The table below lists formation energy and elastic constant C13 for 8 crystals that contain aluminium, calculated with MACE-MPA-0 in MACE 0.3.16.

| crystal | formation energy (eV/atom) | C13 (GPa) |
|---|---|---|
| Al2CO (P-4m2) | -1.34 | 122.3 |
| TiAlN2 (P-4m2) | -1.30 | 142.1 |
| GaAlN2 (P-4m2) | -0.99 | 131.2 |
| Ti4AlAsC2 (P-6m2) | -0.83 | 97.9 |
| TaAlCo6 (P-6m2) | -0.18 | 118.2 |
| Mn3Al5Cu3Hg (P4mm) | -0.16 | 101.0 |
| CaAlCdSi2 (P3m1) | -0.15 | 29.1 |
| Al9Ni (P-6m2) | -0.08 | 57.2 |

Of all entries, Al9Ni has the highest formation energy, at -0.08 eV/atom. Al2CO has the lowest, at -1.34 eV/atom. Elastic constant C13 and formation energy run against each other here: a higher elastic constant C13 mostly comes with a lower formation energy. The tendency breaks for TiAlN2 and Al2CO. Although the elastic constant C13 of TiAlN2 (142.1 GPa) is higher than that of Al2CO (122.3 GPa), the formation energy of TiAlN2 (-1.30 eV/atom) is higher than that of Al2CO (-1.34 eV/atom).